# Computed density of states near the Fermi level, lattice parameter a and formation energy for crystals of space group P3m1 that contain carbon

This table covers 7 crystals of space group P3m1 that contain carbon. For each crystal it gives the density of states near the Fermi level, lattice parameter a and formation energy. The values come from calculations with PBE in VASP.

```
crystal     DOS within 0.2 eV of the Fermi level (states/eV per atom)  a (Å)  formation energy (eV/atom)
Ta2V3CN4                                                        0.376  2.865                       −0.93
NbSi4Ge2C3                                                      0.381  3.047                        0.10
Hf2VCN2                                                         0.392  3.174                       −1.29
Si2C                                                            0.190  3.215                        0.53
HfTa2SiC2                                                       0.413  3.234                       −0.60
Ta3NbC2N2                                                       0.593  3.268                       −0.37
TaC                                                             0.455  3.460                       −0.10
```

The lattice parameter a ranges from 2.865 Å for Ta2V3CN4 to 3.460 Å for TaC. The density of states near the Fermi level and the lattice parameter a tend to rise together. There may be exceptions. Compare NbSi4Ge2C3 with Si2C. NbSi4Ge2C3 has a density of states near the Fermi level of 0.381 states/eV per atom, Si2C one of 0.190 states/eV per atom. Still, NbSi4Ge2C3 has a smaller lattice parameter a, with 3.047 Å against 3.215 Å.